## Crystals that contain tin: transverse speed of sound, longitudinal speed of sound and Young's modulus

The table below lists the transverse speed of sound, longitudinal speed of sound and Young's modulus of 9 crystals that contain tin, all calculated with MACE-MPA-0 in MACE 0.3.16.

```
crystal      structure  transverse speed of sound (km/s)  longitudinal speed of sound (km/s)  Young's modulus (GPa)
SiSnSe4           Fmm2                               1.5                                2.65                  22.19
CdSnAs2          I-42d                               1.6                                3.52                  39.11
In2Ni2SnSb       P-4m2                               2.0                                3.76                  80.20
NiPd5Sn8            P1                               1.8                                3.79                  80.37
Ti4Pt4SnPb3      P-43m                               1.8                                3.87                 102.21
CrCoSn2           P2/m                               2.5                                4.58                 130.93
Hf4Cu3SnO12       Im-3                               3.2                                6.05                 228.11
Sc2GeSnO7           Cm                               3.2                                6.37                 115.10
Mg3CdSiSnO8        R3m                               3.6                                7.01                 165.47
```

When we compare the longitudinal speed of sound with the Young's modulus, we see that a higher longitudinal speed of sound usually comes with a higher Young's modulus. This does not hold for Sc2GeSnO7 and CrCoSn2, though: the longitudinal speed of sound of Sc2GeSnO7 is higher (6.37 km/s compared with 4.58 km/s), yet its Young's modulus is lower than that of CrCoSn2 (115.10 GPa compared with 130.93 GPa). The Young's modulus ranges from 22.19 GPa for SiSnSe4 up to 228.11 GPa for Hf4Cu3SnO12. Keep in mind that these calculations cannot show whether every one of these crystals can be made. Some are only known on paper.